### Surface energy and mean nearest-neighbour distance of films with (100) faces

The surface energy and mean nearest-neighbour distance given here for 8 films with (100) faces were obtained by calculation, with PET-MAD-S 1.6 as the method and UPET as the code.

| crystal | crystal structure | film | surface energy (J/m²) | mean nearest-neighbour distance (Å) |
|---|---|---|---|---|
| YB4(100) | P4/mbm | 7.1 Å | 2.51 | 1.87 |
| TaWN2(100) | Imm2 | 7.3 Å | 2.45 | 2.12 |
| IrSi(100) | Pnma | 8.4 Å | 2.65 | 2.36 |
| NaFeAs(100) | P4/nmm | 7.7 Å | 1.16 | 2.49 |
| TiVGe2(100) | Imm2 | 4.8 Å | 1.73 | 2.53 |
| SrPd2As2(100) | I4/mmm | 6.7 Å | 0.86 | 2.62 |
| NbAl3(100) | I4/mmm | 5.8 Å | 2.16 | 2.70 |
| Ag2PdSn(100) | Pmn2_1 | 4.7 Å | 0.82 | 2.78 |

Comparing the columns shows that a smaller mean nearest-neighbour distance mostly accompanies a higher surface energy, even if the pattern has exceptions. Not every pair fits the tendency. The surface energy of NbAl3(100) (2.16 J/m²) is higher than that of NaFeAs(100) (1.16 J/m²), but the mean nearest-neighbour distance of NbAl3(100), 2.70 Å, is larger than the 2.49 Å found for NaFeAs(100).